Below are 8 crystals of four elements with their shear modulus, mean nearest-neighbour distance, elastic constant C33 and elastic constant C11. All values come from PBEsol calculations run in VASP.

```
crystal,structure,shear modulus (GPa),mean nearest-neighbour distance (Å),C33 (GPa),C11 (GPa)
Sr2TiPbO6,P4mm,35.41,2.09,58.85,194.08
In4GeSb2Te,I-42m,19.79,2.71,60.45,59.19
Zn2Cd3TeS4,I-4m2,18.79,2.45,77.96,97.15
GaCdAsSe,R3m,26.78,2.50,119.55,96.03
Ca2ScBiO6,R-3,66.53,2.14,144.98,253.69
Ba2NbVO6,P4/mmm,107.77,2.15,295.78,308.15
Sr2HfSnO6,P4/m,96.43,2.17,340.89,260.06
TiPtRuSi2,I-4m2,70.05,2.44,351.55,300.90
```

TiPtRuSi2 has the highest elastic constant C33, at 351.55 GPa. Sr2TiPbO6 has the lowest, at 58.85 GPa. There is a general tendency for the elastic constant C33 to be higher in crystals where the elastic constant C11 is higher. An exception appears with Sr2TiPbO6, whose elastic constant C11 of 194.08 GPa exceeds that of GaCdAsSe (96.03 GPa). Its elastic constant C33, 58.85 GPa, is nevertheless lower than that of GaCdAsSe, 119.55 GPa.